# On the maximum atomic spin moment, distance to the site's neighbours and change in volume per atom of point defects in crystals that contain tellurium

Set out below are the maximum atomic spin moment, distance to the site's neighbours and change in volume per atom of 7 point defects in crystals that contain tellurium. Every value was calculated with the unnamed code, using HSE06.

```
crystal     crystal structure                      defect  max. spin moment of an atom (μB)  mean distance to neighbours (Å)  change in volume (%)
Ga2TeSe2               I4_1md  Zn-doped, cell of 40 atoms                             0.441                            2.529                 0.578
Zn4CdTe4Se               Imm2  Sb-doped, cell of 50 atoms                             0.341                            2.972                 0.939
Ga2Te3                 I4_1md   P-doped, cell of 30 atoms                             0.480                            2.364                -0.701
GeTe                      R3m  Re-doped, cell of 54 atoms                             0.738                            2.775                -1.653
ZnTe                 wurtzite   P-doped, cell of 36 atoms                             0.473                            2.820                 1.053
PbTe                rock salt                    6.25% Re                             0.797                            2.783                -2.139
MgTe                 wurtzite  Ge-doped, cell of 36 atoms                             0.733                            2.758                -0.321
```

- The extremes of maximum atomic spin moment are found in PbTe with 6.25% Re (0.797 μB) and Sb-doped Zn4CdTe4Se (0.341 μB).
- The maximum atomic spin moment and the change in volume per atom broadly move in opposite directions: where the one is larger, the other is usually smaller.
- The tendency does not hold for P-doped ZnTe and Zn-doped Ga2TeSe2. Although the maximum atomic spin moment of P-doped ZnTe is larger (0.473 μB as against 0.441 μB), its change in volume per atom of 1.053 % is larger than the 0.578 % of Zn-doped Ga2TeSe2.